Listed below are 13 crystals that contain aluminium together with their volume per atom and formation energy, as calculated with PET-OMAD-S using UPET. The mean atomic mass follows from the chemical formula, so it does not depend on the calculations.

| crystal | structure | volume per atom (Å³) | mean atomic mass (u) | formation energy (eV/atom) |
|---|---|---|---|---|
| AlRh | CsCl type | 13.10 | 65 | -1.0967 |
| Ti3Al4Pt | Pm | 15.28 | 56 | -0.5042 |
| Al3Cu4 | C2/m | 12.81 | 48 | -0.1751 |
| AlAu3 | Cu3Au type | 16.44 | 154 | -0.2111 |
| TaNbAl6 | C2/m | 15.62 | 54 | -0.3646 |
| Al2Ga2Sb3As | Pm | 27.19 | 79 | -0.1716 |
| Nb2AlC | P6_3/mmc | 14.34 | 56 | -0.5754 |
| Al2AsP | Pmm2 | 21.63 | 40 | -0.4950 |
| Al2GaInS6 | Cm | 19.85 | 43 | -0.8394 |
| AlGa2BP4 | Pm | 17.80 | 38 | -0.3053 |
| Al2GaCu3S6 | C2/m | 18.45 | 42 | -0.6115 |
| Al3InHg2Se8 | C2 | 25.89 | 88 | -0.6076 |
| Y2AlGa2N5 | Cm | 11.87 | 41 | -0.9642 |

The largest volume per atom in the table belongs to Al2Ga2Sb3As (27.19 Å³), the smallest to Y2AlGa2N5 (11.87 Å³). The volume per atom and the formation energy show no clear relation in this table.

The calculations say nothing about whether these crystals can all be made. Some of them exist only on paper.